### Calculated formation energy, volume per atom and band gap of crystals that contain oxygen

Calculations with PBEsol in VASP 6.6.1 gave the formation energy, volume per atom and band gap of 10 crystals that contain oxygen. The table shows the results.

```
crystal     structure  formation energy (eV/atom)  volume per atom (Å³)  band gap (eV)
Sr3Mn2O5         Immm                      -2.354                  13.9           0.00
W2SiGeO8         C2/m                      -2.068                   9.8           0.00
InCuO            Cmme                      -0.474                  17.0           0.00
CdCu2SnO4        Imm2                      -0.737                  15.4           0.00
AlGa3Cu4O8      P-3m1                      -1.587                  10.7           1.11
MgSnO3           Cmcm                      -2.069                  10.9           1.98
LiGdO2       I4_1/amd                      -2.918                  13.3           3.03
Ba2CaTeO6       Fm-3m                      -2.498                  14.8           3.26
ScInSiGeO7         P1                      -2.490                  12.2           3.33
Mg4ScAlO7    P6_3/mmc                      -2.977                  11.3           3.40
```

We can split the table in two. The 3 crystals that contain copper average 0.37 eV in band gap. The others average 2.14 eV. The band gap and the formation energy tend to move in opposite directions. A larger band gap usually goes with a lower formation energy. AlGa3Cu4O8 and Sr3Mn2O5 go against this trend. AlGa3Cu4O8 has the larger band gap of the two, 1.11 eV against 0.00 eV. Yet its formation energy is higher: -1.587 eV/atom against -2.354 eV/atom.